# Computed densities of states near the Fermi level of crystals of four elements

The table holds calculated densities of states near the Fermi level. It covers 6 crystals of four elements. The method is LDA, and the program is SIESTA. Geometries were taken from a PBE relaxation done beforehand. The mean atomic mass is not a result of the calculations. It follows from the formula.

```
crystal,structure,DOS within 0.2 eV of the Fermi level (states/eV per atom),mean atomic mass (u)
ScTaFe3Pt3,P-4m2,0.7,122.34
HfZn2AuPd4,R-3m,0.5,116.49
ScZn2AuPd4,R-3m,0.5,99.80
Cs2TaBiS6,Fm-3m,0.7,84.81
Li4InAgSn2,R-3m,0.3,60.98
AlB4PN4,R3m,0.0,15.72
```

The densities of states near the Fermi level mostly follow the mean atomic masses. A crystal with a higher mean atomic mass usually has a higher density of states near the Fermi level. HfZn2AuPd4 and Cs2TaBiS6 run against this tendency. The mean atomic mass of HfZn2AuPd4 is higher, at 116.49 u against 84.81 u. Yet its density of states near the Fermi level is lower, at 0.5 states/eV per atom against 0.7 states/eV per atom.